### Crystals that contain nitrogen and their electronic permittivity, static permittivity and mean nearest-neighbour distance

What we had here were 10 crystals that contain nitrogen, and for each of them we calculated the electronic permittivity, static permittivity and mean nearest-neighbour distance with PBEsol, using VASP.

```
crystal    structure  electronic relative permittivity  static relative permittivity  mean nearest-neighbour distance (Å)
NaN3            R-3m                             2.347                             5                                 1.51
Mg2SiGeN4         Pc                             4.664                             9                                 1.86
Si2GeN4        I-42d                             5.052                            10                                 1.76
Al2GaBN4         I-4                             5.126                            10                                 1.73
CN              Pnnm                             5.292                             7                                 1.43
AlGa2N3       Cmc2_1                             5.330                            10                                 1.91
AlGaInN3          Cc                             6.017                            11                                 1.94
YGa2InN4       P-42m                             7.286                            13                                 2.03
YAl2GaN4        C2/m                             7.676                            65                                 2.05
Zr2SN2      P6_3/mmc                             9.750                            22                                 2.26
```

As a tendency rather than a strict rule, the crystals with the higher static permittivities also had the larger mean nearest-neighbour distances. An exception we marked was Al2GaBN4. Its static permittivity of 10 was higher than the 9 of Mg2SiGeN4, but its mean nearest-neighbour distance of 1.73 Å came out smaller than the 1.86 Å of Mg2SiGeN4. The largest mean nearest-neighbour distance in the table belonged to Zr2SN2 (2.26 Å), and the smallest mean nearest-neighbour distance belonged to CN (1.43 Å).